# Table of band gap and effective electron mass for crystals of three elements

The following table gives calculated band gap and effective electron mass for 14 crystals of three elements. The calculations used PW91 as implemented in GPAW. Before these calculations, the structures had been relaxed using PBEsol. The mean atomic mass is given by the composition alone and requires no calculation of the crystal.

```
crystal                    band gap (eV)  mean atomic mass (u)  electron mass (mₑ)
CaPb3Te4 (Pm-3m)                    0.86                146.51                0.14
Cd4SeS3 (P-43m)                     0.92                 78.10                0.10
Zn2SeS (P3m1)                       1.43                 60.45                0.14
Li2CuI3 (P-3m1)                     1.53                 76.35                0.45
MgZnSe2 (P3m1)                      1.65                 61.91                0.13
MgSnO2 (P2_1/m)                     1.78                 43.75                0.65
GaInO3 (R3c)                        1.81                 46.51                0.19
SrTiO3 (cubic perovskite)           1.91                 36.70                0.57
Li2CuCl3 (P-3m1)                    2.12                 30.63                0.42
AlGa2N3 (P3m1)                      2.51                 34.74                0.23
Al3PN2 (Cmc2_1)                     2.53                 23.32                0.38
GaAl3N4 (Cm)                        3.58                 25.84                0.28
Si3GeO8 (C2)                        4.91                 23.74                0.71
NaLi2F3 (P2_1/m)                    7.59                 15.64                0.74
```

- As the effective electron mass increases, the mean atomic mass tends to decrease.
- One departure from the trend concerns Li2CuI3 and AlGa2N3. The effective electron mass is 0.45 mₑ for Li2CuI3 and 0.23 mₑ for AlGa2N3, while the mean atomic mass is 76.35 u and 34.74 u respectively, so the mean atomic mass of Li2CuI3 is higher.
- NaLi2F3 shows the largest effective electron mass in the table (0.74 mₑ), while Cd4SeS3 shows the smallest effective electron mass (0.10 mₑ).